Here we collect calculated values of the shear modulus and mean nearest-neighbour distance for 9 crystals of space group P4/mmm that contain sulfur. Every value comes from PBE calculations run in GPAW 26.7.0.

```
crystal,shear modulus (GPa),mean nearest-neighbour distance (Å)
TiPbSO2,64,2.251
Ge2SeS,46,2.774
YPbPS,41,2.903
Ca2SeS,35,2.923
Pb2SeS,28,3.051
Sn2TeS,27,3.076
Sr2SeS,30,3.093
K4SeS,9,3.264
Ba2SeS,23,3.281
```

The mean nearest-neighbour distance and the shear modulus tend to move in opposite directions: a larger mean nearest-neighbour distance mostly goes with a lower shear modulus. Compare Sr2SeS with Pb2SeS. The mean nearest-neighbour distance is 3.093 Å for Sr2SeS and 3.051 Å for Pb2SeS, so Sr2SeS has the larger mean nearest-neighbour distance, but its shear modulus is higher: 30 GPa against 28 GPa.